Density, Poisson's ratio and elastic constant C44 for a set of crystals of space group P-6m2 that contain bismuth

The table lists density, Poisson's ratio and elastic constant C44 for 10 crystals of space group P-6m2 that contain bismuth. All values were obtained from PET-OMat-S calculations in UPET.

```
crystal	density (g/cm³)	Poisson's ratio	C44 (GPa)
Mn3GaFe3Bi	9.3	0.236	45.7
Fe12SnPbBi2	9.7	0.280	51.0
Cu2SnBi	9.2	0.331	35.0
InNi3Bi	9.9	0.349	38.5
Cu2BiSb	9.2	0.365	25.9
Sc2GaBi3	7.5	0.407	24.8
InPd4Bi	11.5	0.426	7.8
Sc2TlBi3	8.1	0.435	6.9
Co2BiP	9.5	0.441	3.4
Sc2InBi3	7.6	0.459	1.5
```

In general, Poisson's ratio falls as elastic constant C44 rises in this set. For Fe12SnPbBi2 and Mn3GaFe3Bi, the trend is reversed: 51.0 GPa against 45.7 GPa in elastic constant C44, but 0.280 against 0.236 in Poisson's ratio, so the Poisson's ratio of Fe12SnPbBi2 is higher. A mean elastic constant C44 of 11.1 GPa is found for the 3 crystals that contain scandium. The remaining crystals average 29.6 GPa.